### Calculated density and volume per atom of crystals that contain selenium

I run PBE calculations in VASP 6.6.1 for 16 crystals that contain selenium, and the table shows the resulting density and volume per atom. No calculation goes into the mean atomic mass. The formula fixes it.

```
crystal                     density (g/cm³)  mean atomic mass (u)  volume per atom (Å³)
Si5Se (P4/mmm)                         3.82                    37                 15.90
WSe3 (I4/mmm)                          9.96                   105                 17.53
EuAgSeF (P4/nmm)                       7.25                    89                 20.50
TmTaSe4 (P4/mmm)                       7.76                   111                 23.75
PtTeSe3 (cubic perovskite)             7.57                   112                 24.54
KSiSe3 (P4/mbm)                        4.06                    61                 24.87
Na3Se2 (R-3m)                          2.98                    45                 25.30
Mg2Se (F-43m)                          2.75                    43                 25.64
SbSe (R3m)                             6.49                   100                 25.68
ScSnSe3 (cubic perovskite)             4.82                    80                 27.59
In2Se (antifluorite)                   5.09                   103                 33.53
SnSe (P6_3/mmc)                        4.76                    99                 34.50
SnSe (wurtzite)                        4.72                    99                 34.78
SiSe3 (P6/mmm)                         2.82                    66                 38.96
PbSe (zinc blende)                     5.79                   143                 41.03
PbSe (Imm2)                            5.78                   143                 41.08
```

I see a tendency for the mean atomic mass to be higher in crystals whose density is higher. Against this tendency, EuAgSeF has a higher density than In2Se (7.25 g/cm³ against 5.09 g/cm³) and yet a lower mean atomic mass (89 u against 103 u). Although In2Se has heavier atoms than EuAgSeF, it is the less dense of the two. Its volume per atom is 33.53 Å³ compared with 20.50 Å³, and that outweighs the extra mass. I find the same kind of exception when I compare WSe3 with PbSe (zinc blende). With 9.96 g/cm³ against 5.79 g/cm³, WSe3 has the higher density, and still its mean atomic mass is lower: 105 u, where PbSe (zinc blende) gives 143 u. The lower density of PbSe (zinc blende) comes from the room its atoms take up. They occupy 41.03 Å³ each, while those of WSe3 occupy 17.53 Å³, and this more than offsets the heavier atoms of PbSe (zinc blende).

Keep in mind that PBE tends to give slightly larger volumes than measurements do, and therefore slightly low densities.